### Density and formation energy, crystals that contain oxygen

For 8 crystals that contain oxygen, density and formation energy as calculated with LDA using GPAW 26.7.0.

```
crystal             density (g/cm³)  formation energy (eV/atom)
BaCaHf2O6 (P4/mmm)              7.7                     -3.6265
LaLuAl2O6 (R32)                 7.6                     -3.6367
Sr2HfGeO6 (Fm-3m)               7.2                     -3.2041
Sr2TiSnO6 (Pmm2)                5.9                     -3.0474
In2SiGeO7 (Cm)                  5.5                     -2.2314
Ca2ZrSnO6 (Fm-3m)               5.0                     -3.0044
TiGeO4 (Immm)                   4.6                     -2.5813
MgSiO3 (Pnma)                   4.2                     -3.0241
```

Crystals with a higher formation energy mostly have a lower density. For In2SiGeO7 the formation energy is higher than for MgSiO3 (-2.2314 eV/atom, -3.0241 eV/atom), but the density is higher (5.5 g/cm³, 4.2 g/cm³). Similar formation energy, different density: Sr2TiSnO6 has -3.0474 eV/atom and 5.9 g/cm³, MgSiO3 has -3.0241 eV/atom and 4.2 g/cm³. Mean formation energy: -2.6723 eV/atom for the 3 crystals that contain germanium, -3.2678 eV/atom for the rest. Of all entries, In2SiGeO7 has the highest formation energy and LaLuAl2O6 the lowest formation energy, with -2.2314 eV/atom and -3.6367 eV/atom.